A comparison of minimum direct gap and electron affinity across films with (110) faces

The following table gives calculated values of minimum direct gap and electron affinity for 10 films with (110) faces. All values were obtained with PBE+D3(BJ) in CP2K. These calculations start from structures that had already been relaxed with PBEsol.

| crystal | crystal structure | film | minimum direct gap (eV) | electron affinity (eV) |
|---|---|---|---|---|
| GaP(110) | zinc blende | 5.8 Å | 0.851 | 5.02 |
| BAs(110) | zinc blende | 16.9 Å | 1.562 | 4.69 |
| MgS(110) | rock salt | 9.2 Å | 1.268 | 3.85 |
| Ga2InAs3(110) | Cmc2_1 | 8.0 Å | 1.340 | 3.76 |
| LiAgTe(110) | half-Heusler | 9.2 Å | 1.213 | 3.17 |
| LiZnN(110) | half-Heusler | 10.3 Å | 0.653 | 3.07 |
| MgO(110) | rock salt | 16.4 Å | 2.121 | 2.64 |
| Mg3ZnO4(110) | P4/mmm | 6.3 Å | 2.953 | 2.48 |
| NaF(110) | rock salt | 16.4 Å | 4.966 | 1.25 |
| Rb4HCl3(110) | P4/mmm | 16.1 Å | 3.303 | 0.83 |

The minimum direct gap ranges from 0.653 eV for LiZnN(110) to 4.966 eV for NaF(110). A larger electron affinity is, for the most part, accompanied by a smaller minimum direct gap. BAs(110) departs from this trend. Its electron affinity is larger than that of LiZnN(110) (4.69 eV against 3.07 eV), yet its minimum direct gap is larger (1.562 eV against 0.653 eV).